### Mean nearest-neighbour distance and density for crystals of three elements: calculated values

We computed mean nearest-neighbour distance and density with MS2 in VASP 6.6.1 for 15 crystals of three elements, and the table gives the results. The mean atomic mass simply comes from the formula and is not an output of the calculations.

| crystal | mean nearest-neighbour distance (Å) | density (g/cm³) | mean atomic mass (u) |
|---|---|---|---|
| Hf2CN (R-3m) | 2.27 | 13.4 | 95.7 |
| Al3Ru3W2 (P-6m2) | 2.65 | 11.0 | 94.0 |
| HgPbTe2 (P4/mmm) | 3.11 | 9.1 | 165.7 |
| TaInO4 (P2/c) | 1.96 | 8.2 | 60.0 |
| SrGa2Pd2 (I4/mmm) | 2.67 | 7.3 | 88.0 |
| PbSb2O6 (P-31m) | 2.06 | 6.9 | 60.7 |
| NaTaO3 (cubic perovskite) | 2.14 | 6.8 | 50.4 |
| Tl3I2Br (P-6m2) | 3.41 | 6.5 | 157.8 |
| SrRuSe3 (cubic perovskite) | 2.67 | 5.9 | 85.1 |
| Sr3PbO (Pm-3m) | 2.80 | 5.8 | 97.2 |
| YAlO3 (R-3c) | 1.96 | 5.4 | 32.8 |
| LaFe4P12 (Im-3) | 2.29 | 5.2 | 43.2 |
| LiNbO3 (R3c) | 1.93 | 4.6 | 29.6 |
| Rb2CdI4 (I4/mmm) | 3.16 | 4.1 | 113.0 |
| Al4AsP3 (Amm2) | 2.38 | 2.7 | 34.5 |

For the mean nearest-neighbour distance, the extremes are Tl3I2Br (3.41 Å) and LiNbO3 (1.93 Å). There is a clear tendency in the table for a higher mean atomic mass to come with a larger mean nearest-neighbour distance.

The tendency does not hold for PbSb2O6 compared with Al4AsP3. Although the mean atomic mass of PbSb2O6 is higher, at 60.7 u against 34.5 u, its mean nearest-neighbour distance of 2.06 Å is smaller than the 2.38 Å of Al4AsP3. SrRuSe3 and Hf2CN form one more exception. Although Hf2CN has the higher mean atomic mass (95.7 u, compared with 85.1 u for SrRuSe3), the mean nearest-neighbour distance of Hf2CN is smaller, at 2.27 Å against 2.67 Å.